**Outward shift of the neighbours and maximum shift of a host atom of point defects in crystals that contain germanium**

The outward shift of the neighbours and maximum shift of a host atom given below for 12 point defects in crystals that contain germanium were obtained from PET-OMat-S calculations performed with UPET.

| crystal | crystal structure | defect | mean outward shift of neighbours (Å) | max. shift of a host atom (Å) |
|---|---|---|---|---|
| Si10GeSn | Cm | Si vacancy (site 7 of 10), cell of 23 atoms | -0.6 | 2.375 |
| SiGe6 | R-3m | Si vacancy, cell of 55 atoms | -0.5 | 1.832 |
| Si7GeSn4 | Pm | Sn vacancy (site 3 of 4), cell of 23 atoms | -0.1 | 0.690 |
| SiGe5 | Imm2 | Ge vacancy (next to 3 Ge and 1 Si), cell of 29 atoms | -0.3 | 0.407 |
| Si2Ge3Sn | P3m1 | Si vacancy (site 2 of 2), cell of 23 atoms | -0.2 | 0.400 |
| SrCaGe | Pnma | Ca vacancy, cell of 23 atoms | 0.1 | 0.318 |
| SiGe2C3 | Cm | Si-on-C antisite (site 3 of 3), cell of 36 atoms | 0.3 | 0.286 |
| ScAuGe | P6_3mc | Sc vacancy, cell of 35 atoms | 0.0 | 0.160 |
| NaLiAu2Ge2 | Imm2 | Li-on-Na antisite, cell of 24 atoms | 0.0 | 0.143 |
| Ti2Ag2SiGe | Pmn2_1 | Ti vacancy (7-fold site), cell of 23 atoms | 0.0 | 0.132 |
| Si2Ge3SnN8 | Pm | N vacancy (site 5 of 8), cell of 27 atoms | 0.0 | 0.079 |
| Si2Ge | C2/m | Si-on-Ge antisite (next to 1 Ge and 3 Si), cell of 24 atoms | 0.0 | 0.044 |

Crystals with a larger outward shift of the neighbours generally have a smaller maximum shift of a host atom, although the trend is not without exceptions. The Si-on-C antisite in SiGe2C3 and the N vacancy in Si2Ge3SnN8 provide a counterexample. The outward shift of the neighbours of the Si-on-C antisite in SiGe2C3 is larger (0.3 Å against 0.0 Å), but the maximum shift of a host atom of the Si-on-C antisite in SiGe2C3 is larger (0.286 Å against 0.079 Å).